# Crystals of space group R3 and their calculated elastic constant C13 and elastic constant C12

Below, elastic constant C13 and elastic constant C12 for 15 crystals of space group R3. All of it was calculated in SevenNet 0.13.0 at the SevenNet-l3i5 level.

| crystal | C13 (GPa) | C12 (GPa) |
|---|---|---|
| Li2NbBiS6 | 24.12 | 21 |
| Y3Al4GaO12 | 77.67 | 157 |
| Lu2GaInO6 | 107.71 | 136 |
| ScTiRuBiO6 | 116.05 | 131 |
| Co3WSi4 | 148.74 | 165 |
| Ti2CdGeO6 | 46.99 | 94 |
| LuGa3O6 | 100.46 | 155 |
| Pd4Si3Ge | 156.19 | 167 |
| TiAlGa2O6 | 132.36 | 176 |
| LuScAlBiO6 | 87.51 | 136 |
| Ti3InO6 | 78.74 | 97 |
| HfTiInCuO6 | 77.17 | 139 |
| Ti3GaO6 | 147.16 | 162 |
| Ti3AlO6 | 151.02 | 174 |
| ZrTiZn2O6 | 80.25 | 143 |

A higher elastic constant C13 usually comes with a higher elastic constant C12 here, with some exceptions. Compare ScTiRuBiO6 and Y3Al4GaO12. The elastic constant C13 of ScTiRuBiO6 is higher (116.05 GPa against 77.67 GPa), but its elastic constant C12 is lower (131 GPa against 157 GPa). Moving down the group, the elastic constant C13 drops step by step: Ti3AlO6 151.02 GPa, Ti3GaO6 147.16 GPa, Ti3InO6 78.74 GPa.